The table below lists the mean nearest-neighbour distance, static permittivity and electronic permittivity of 7 crystals of space group R3m, all calculated with PBE in VASP.

```
crystal   mean nearest-neighbour distance (Å)  static relative permittivity  electronic relative permittivity
GaAlN2                                   1.92                          9.58                             5.223
ScAgPBr                                  2.62                         17.20                             8.702
KNO3                                     1.59                          4.89                             2.133
AlBN2                                    1.65                         10.38                             4.859
YAlN2                                    2.00                         12.70                             6.448
K2TaNbO6                                 2.10                         49.15                             5.287
Si2GeN4                                  1.86                         13.76                             5.792
```

As a rule, though not without exceptions, a crystal with a larger mean nearest-neighbour distance in this table also has a higher electronic permittivity. An exception to this trend shows up with GaAlN2 and Si2GeN4. Although GaAlN2 has the larger mean nearest-neighbour distance of the two (1.92 Å against 1.86 Å), its electronic permittivity is lower, at 5.223 against 5.792.